Table of band gap and volume per atom for crystals of three elements

The band gap and volume per atom given here for 6 crystals of three elements are calculated values (LDA, VASP 6.6.1). The column of mean atomic masses follows from the formulas and requires no calculation of the crystals.

```json
[
  {"crystal": "HfNbN2 (P-3m1)", "band gap (eV)": 0.0, "mean atomic mass (u)": 74.85, "volume per atom (Å³)": 10.68},
  {"crystal": "YAlO3 (P6_3/mmc)", "band gap (eV)": 3.8, "mean atomic mass (u)": 32.78, "volume per atom (Å³)": 11.41},
  {"crystal": "TiZnN2 (I-42d)", "band gap (eV)": 1.6, "mean atomic mass (u)": 35.32, "volume per atom (Å³)": 11.53},
  {"crystal": "MgZn5S6 (P3m1)", "band gap (eV)": 2.2, "mean atomic mass (u)": 45.30, "volume per atom (Å³)": 19.20},
  {"crystal": "ScPdSb (half-Heusler)", "band gap (eV)": 0.3, "mean atomic mass (u)": 91.05, "volume per atom (Å³)": 20.29},
  {"crystal": "Al2Ge2Te5 (P-3m1)", "band gap (eV)": 0.0, "mean atomic mass (u)": 93.02, "volume per atom (Å³)": 25.77}
]
```

In general, the band gap is smaller where the mean atomic mass is higher. MgZn5S6 and TiZnN2 do not follow this trend. MgZn5S6 has the higher mean atomic mass (45.30 u against 35.32 u), but its band gap is larger (2.2 eV against 1.6 eV). Band gaps from LDA are commonly lower than experimental values. The slight underestimate of volumes that is usual for LDA leads to densities slightly above measured ones.